### Crystals that contain strontium and their effective electron mass and band gap

For 6 crystals that contain strontium we compute the effective electron mass and band gap with PBEsol, using GPAW, and collect the results in the table below. The calculations do not produce the mean atomic mass. We obtain it from the formula.

```
crystal,structure,mean atomic mass (u),electron mass (mₑ),band gap (eV)
Sr3HfTi2O9,Cmmm,45.4,0.622,2.20
SrSnO2,P2_1/m,59.6,0.944,1.70
CsSrI3,Cm,120.2,0.333,3.67
Ba2SrTi3O9,Cm,43.3,0.717,2.06
Sr2HfSnO6,I4/m,56.8,0.378,4.16
Sr2HfSnO6,Pmna,56.8,0.392,2.84
```

Sr2HfSnO6 (I4/m) shows the largest band gap in the table (4.16 eV), while SrSnO2 shows the smallest (1.70 eV). On the whole, the effective electron mass falls as the band gap rises, although the trend admits exceptions. One exception concerns Sr2HfSnO6 (I4/m) and CsSrI3: Sr2HfSnO6 (I4/m) has the larger band gap, 4.16 eV compared with 3.67 eV, but its effective electron mass, 0.378 mₑ, is larger than the 0.333 mₑ of CsSrI3.